Crystals of space group P-42m: lattice parameter c and density of states near the Fermi level

This table gives calculated lattice parameter c and density of states near the Fermi level of 6 crystals of space group P-42m. The calculations were done with PBEsol in the unnamed code. The mean atomic mass needs no calculation, since it follows from each formula.

| crystal | c (Å) | mean atomic mass (u) | DOS within 0.2 eV of the Fermi level (states/eV per atom) |
|---|---|---|---|
| Cu2ZnSnS4 | 5.3766 | 54.93 | 0.08 |
| Ga2FeS4 | 5.3352 | 46.22 | 0.28 |
| Al2InAsN4 | 4.7706 | 37.47 | 0.14 |
| Ga2FeTe4 | 5.9561 | 100.81 | 0.45 |
| Ga2FeSe4 | 5.5800 | 73.03 | 0.32 |
| FeCuSe2 | 5.3991 | 69.33 | 0.92 |

Lattice parameter c and density of states near the Fermi level mostly change together, with larger lattice parameters c going along with higher densities of states near the Fermi level. The trend does not always hold. Cu2ZnSnS4 has a larger lattice parameter c than Ga2FeS4 (5.3766 Å against 5.3352 Å), yet its density of states near the Fermi level is lower: 0.08 states/eV per atom compared with 0.28 states/eV per atom.